The table lists the density, transverse speed of sound and volume per atom of 14 crystals that contain aluminium, calculated at the PET-OMAD-S level with UPET.

```
crystal	structure	density (g/cm³)	transverse speed of sound (km/s)	volume per atom (Å³)
Al5Ru	Pmmm	4.4	3.47	14.9
Sc3AlGa2N6	C2/m	5.3	4.71	10.1
Al2GaN3	P3m1	4.3	5.07	10.8
Li2AlGaTe4	I-4	4.4	1.57	29.4
AlCuRh2	P4/mmm	9.7	2.91	12.7
AlPS4	I-4	2.3	2.59	22.0
YAlO3	P3m1	4.6	2.61	11.9
AlP	NiAs type	3.0	3.60	15.9
Al7Sb4As3	Cm	4.1	2.76	26.3
Sc3AlN4	P-6m2	3.7	4.64	12.4
AlGa3P4	P-43m	3.7	3.46	20.2
TiAl3	Cmmm	3.4	4.03	15.8
Al3Co2Ir	P-3m1	9.0	3.35	12.1
Al2GaInN4	Pm	5.2	4.20	11.9
```

- Of all entries, Al2GaN3 shows the highest transverse speed of sound, 5.07 km/s, whereas the transverse speed of sound of Li2AlGaTe4, 1.57 km/s, is the lowest.
- Crystals with a larger volume per atom tend to have a lower transverse speed of sound.
- One departure from the trend concerns AlP and YAlO3: the volume per atom of AlP is larger (15.9 Å³ versus 11.9 Å³), yet its transverse speed of sound (3.60 km/s) is higher than that of YAlO3 (2.61 km/s).
- Another deviation is found for TiAl3 relative to Al3Co2Ir. Despite a larger volume per atom (15.8 Å³ versus 12.1 Å³), TiAl3 has a transverse speed of sound of 4.03 km/s, which is higher than the 3.35 km/s obtained for Al3Co2Ir.
- Separating the 4 crystals that contain nitrogen from the rest gives mean transverse speed of sound values of 4.66 km/s and 3.04 km/s, respectively.